For 6 crystals of space group Cmcm we compute the maximum atomic spin moment and mean nearest-neighbour distance with PBE in VASP 6.6.1. The table gives the values.

```
crystal  max. spin moment of an atom (μB)  mean nearest-neighbour distance (Å)
LaMnSi2                              1.96                                 2.56
Co4Pd                                1.79                                 2.45
BaCoSO                               2.34                                 2.27
SrCoSO                               2.30                                 2.22
CaCoSO                               2.12                                 2.17
NaCoF3                               2.68                                 2.11
```

The maximum atomic spin moment is largest for NaCoF3, at 2.68 μB, and smallest for Co4Pd, at 1.79 μB. The mean nearest-neighbour distance and the maximum atomic spin moment tend to run in opposite directions: where the mean nearest-neighbour distance is larger, the maximum atomic spin moment is usually smaller. BaCoSO departs from this tendency. Its mean nearest-neighbour distance is larger than that of CaCoSO (2.27 Å against 2.17 Å), but its maximum atomic spin moment is larger (2.34 μB against 2.12 μB). Going down the group in the series CaCoSO 2.12 μB, SrCoSO 2.30 μB, BaCoSO 2.34 μB, we see the maximum atomic spin moment increase step by step.

These results say nothing about whether all the crystals can be made. Some of them have never left the page.